The lattice parameter a and minimum direct gap reported here for 14 crystals of space group R3m are calculated values. I obtained them with PBE+D3, as implemented in VASP, and list them in the table.

| crystal | a (Å) | minimum direct gap (eV) |
|---|---|---|
| InSe | 4.0676 | 0.22 |
| InAlSb2 | 4.5124 | 0.32 |
| Sb2TeSe2 | 4.1432 | 0.35 |
| AlInAs2 | 4.1797 | 0.48 |
| AlInAsP | 4.0898 | 0.71 |
| Ga2AsP | 3.9506 | 0.85 |
| Be3CdSeS3 | 3.6009 | 0.94 |
| B2SbP | 3.4622 | 1.48 |
| AlInP2 | 4.0221 | 1.55 |
| MgSiN2 | 3.0762 | 1.56 |
| MgZnO2 | 3.2550 | 1.66 |
| AlBPN | 3.1614 | 1.66 |
| Al2AsP | 3.9499 | 2.14 |
| Al2SeS | 3.6600 | 2.41 |

Crystals with a larger minimum direct gap tend to have a smaller lattice parameter a, although the trend is not strict. I find a departure from this tendency in Al2SeS and MgSiN2. The minimum direct gap is 2.41 eV for Al2SeS and 1.56 eV for MgSiN2, so it is larger for Al2SeS, yet the lattice parameter a of Al2SeS, 3.6600 Å, is larger than the 3.0762 Å of MgSiN2. I also find the opposite behaviour for AlInAs2 and InSe, where the larger minimum direct gap belongs to AlInAs2 (0.48 eV, compared with 0.22 eV for InSe) but the lattice parameter a of AlInAs2, 4.1797 Å, is larger than the 4.0676 Å obtained for InSe. With minimum direct gaps of 1.55 eV and 1.56 eV, AlInP2 and MgSiN2 are almost alike in this respect. Their lattice parameters a, however, are distinctly different: 4.0221 Å and 3.0762 Å. The mean minimum direct gap is 0.66 eV among the 5 crystals that contain indium and 1.45 eV among those that do not. In this set, the minimum direct gap is largest for Al2SeS and smallest for InSe, at 2.41 eV and 0.22 eV respectively.